**Calculated lattice parameter b and mean nearest-neighbour distance of crystals of space group P-1 that contain aluminium**

The table below gathers 6 crystals of space group P-1 that contain aluminium and gives their lattice parameter b and mean nearest-neighbour distance, all calculated with PET-MAD-S 1.6 in UPET.

| crystal | b (Å) | mean nearest-neighbour distance (Å) |
|---|---|---|
| Li9Al4 | 5.409 | 2.69 |
| Al2SiO5 | 7.127 | 1.72 |
| AlCu | 6.326 | 2.45 |
| AlAuPt2F12 | 5.267 | 1.89 |
| AlCuPt2F12 | 5.337 | 1.88 |
| AlAgPt2F12 | 5.280 | 1.89 |

- Al2SiO5 has the smallest mean nearest-neighbour distance in the table (1.72 Å), and Li9Al4 the largest (2.69 Å).
- No consistent relation between the lattice parameter b and the mean nearest-neighbour distance emerges from these values.
- Although Li9Al4 and AlCuPt2F12 share almost the same lattice parameter b, namely 5.409 Å and 5.337 Å, they differ markedly in mean nearest-neighbour distance, with 2.69 Å and 1.88 Å.